### Films with (11-20) faces that contain antimony and their computed electron affinity and ionisation energy

Below are electron affinity and ionisation energy of 9 films with (11-20) faces that contain antimony. They come from LDA calculations run in CP2K. Structure relaxation was done separately, with r2SCAN.

| crystal | crystal structure | film | electron affinity (eV) | ionisation energy (eV) |
|---|---|---|---|---|
| NaSbO3(11-20) | R-3 | 10.7 Å | 5.17 | 7.1 |
| RbSbF6(11-20) | R-3 | 7.7 Å | 4.84 | 10.0 |
| CdSiSbN(11-20) | P3m1 | 9.8 Å | 4.23 | 5.0 |
| Al3Ga2Sb5(11-20) | R3m | 8.7 Å | 4.18 | 4.9 |
| GaInSb2(11-20) | R3m | 8.9 Å | 4.13 | 4.7 |
| Ga5Sb2As2P(11-20) | R3m | 8.2 Å | 4.09 | 4.9 |
| Ga3In2SbAs4(11-20) | R3m | 8.4 Å | 4.04 | 5.0 |
| CaZrNi2Sb2(11-20) | R3m | 6.5 Å | 4.02 | 4.1 |
| Cs3K2AgSb2(11-20) | R-3m | 9.3 Å | 2.74 | 2.8 |

The largest electron affinity belongs to NaSbO3(11-20). The smallest belongs to Cs3K2AgSb2(11-20). As a tendency, a higher ionisation energy goes with a larger electron affinity. One exception involves Ga3In2SbAs4(11-20) and Al3Ga2Sb5(11-20). Of the two, Ga3In2SbAs4(11-20) has the higher ionisation energy, 5.0 eV to 4.9 eV. Its electron affinity, at 4.04 eV, is smaller than the 4.18 eV of Al3Ga2Sb5(11-20).